**Crystals of space group C2/c compared by minimum direct gaps**

The 9 crystals of space group C2/c in this table are compared by minimum direct gaps. The calculations used PBE and were run in Quantum ESPRESSO 7.5. The mean atomic mass is obtained from the formula alone and is not an outcome of the calculations.

| crystal | minimum direct gap (eV) | mean atomic mass (u) |
|---|---|---|
| Mg3Ga2N4 | 1.411 | 29.82 |
| NaLiC2 | 3.525 | 13.49 |
| Pb3TeSe2 | 0.550 | 151.19 |
| Ag2CO3 | 1.644 | 45.96 |
| LiBiO3 | 0.950 | 52.78 |
| Ca3Sc2N4 | 2.433 | 29.57 |
| Cs3GaP2 | 1.186 | 88.40 |
| Mg3Al2N4 | 2.689 | 20.32 |
| Mg3In2N4 | 0.183 | 39.84 |

- NaLiC2 has the largest minimum direct gap in the table (3.525 eV). The smallest minimum direct gap is found for Mg3In2N4 (0.183 eV).
- Sorted by minimum direct gap, the crystals fall roughly into the reverse order by mean atomic mass. A larger minimum direct gap usually comes with a lower mean atomic mass.
- Compare Cs3GaP2 (minimum direct gap 1.186 eV, mean atomic mass 88.40 u) with Mg3In2N4 (minimum direct gap 0.183 eV, mean atomic mass 39.84 u). The minimum direct gap is larger for Cs3GaP2, but the mean atomic mass is higher, contrary to the tendency.
- The minimum direct gap decreases at each step of the series Mg3Al2N4 2.689 eV, Mg3Ga2N4 1.411 eV, Mg3In2N4 0.183 eV, in which only one element changes, moving down a group of the periodic table.